### Results for crystals that contain platinum: Debye temperature and maximum atomic spin moment

The table below lists Debye temperature and maximum atomic spin moment for 7 crystals that contain platinum, all calculated with PBEsol in the unnamed plane-wave code.

```
crystal,elastic Debye temperature (K),max. spin moment of an atom (μB)
Ag2PtIr (P4/mmm),237.6,0.262
CoPtF6 (R-3),303.8,2.587
MnPt3 (Cu3Au type),326.3,3.693
Al2Ni3Pt3 (Fmmm),391.8,0.348
CoPt (P4/mmm),393.6,1.873
CoPt (R-3m),395.4,1.895
Ti2Co3Pt2Ir (C2/m),441.0,0.946
```

We could not find any clear link between maximum atomic spin moment and Debye temperature in these results. The Debye temperature is highest for Ti2Co3Pt2Ir, at 441.0 K, and lowest for Ag2PtIr, at 237.6 K.